## Results for crystals that contain tin: formation energy and Fermi velocity

The table below lists the formation energy and Fermi velocity of 7 crystals that contain tin, which we calculate with PBE in VASP.

| crystal | structure | formation energy (eV/atom) | mean Fermi velocity (×10⁵ m/s) |
|---|---|---|---|
| CuSnPF | P4/mmm | -0.669 | 11.79 |
| CdPt2Sn | P-6m2 | -0.391 | 7.96 |
| ZnSnTe2 | R-3m | -0.215 | 6.99 |
| Cu2AuSn | F-43m | 0.050 | 10.32 |
| TiVSnC | P3m1 | 0.094 | 1.86 |
| SnPbBiAs | R3m | 0.152 | 6.91 |
| GeSnPb2 | R3m | 0.215 | 5.89 |

- On the whole, the Fermi velocity falls as the formation energy rises, with some exceptions.
- An exception is Cu2AuSn: its formation energy of 0.050 eV/atom is higher than that of CdPt2Sn (-0.391 eV/atom), while its Fermi velocity of 10.32 ×10⁵ m/s is higher than that of CdPt2Sn (7.96 ×10⁵ m/s).
- GeSnPb2 has the highest formation energy in the table, 0.215 eV/atom, and CuSnPF has the lowest, -0.669 eV/atom.